Crystals of space group P4/mmm that contain platinum: net spin moment per atom, degree of spin polarisation near the Fermi level and density of states near the Fermi level

This table holds calculated values of the net spin moment per atom, degree of spin polarisation near the Fermi level and density of states near the Fermi level for 6 crystals of space group P4/mmm that contain platinum, obtained with r2SCAN in VASP. The calculations start from crystal structures relaxed with PBEsol. The formula fixes the mean atomic mass, so this column does not depend on the calculations.

| crystal | mean atomic mass (u) | net moment per atom (μB) | degree of spin polarisation (%) | DOS within 0.2 eV of the Fermi level (states/eV per atom) |
|---|---|---|---|---|
| MnFe6Pt | 73.14 | 2.4 | 2.2 | 0.465 |
| Mn6PtRuN2 | 65.38 | 1.9 | 28.2 | 0.681 |
| FePd6Pt | 111.18 | 0.7 | 46.3 | 0.874 |
| Fe2Ni5Pt | 75.03 | 1.3 | 55.3 | 0.595 |
| NiPt | 126.89 | 0.6 | 61.5 | 0.996 |
| Ni6PdPt | 81.71 | 0.7 | 76.4 | 1.236 |

On the whole, the net spin moment per atom falls as the mean atomic mass rises, with some exceptions. Compared with Mn6PtRuN2, MnFe6Pt has a higher mean atomic mass, 73.14 u against 65.38 u, but a net spin moment per atom that is larger, 2.4 μB against 1.9 μB.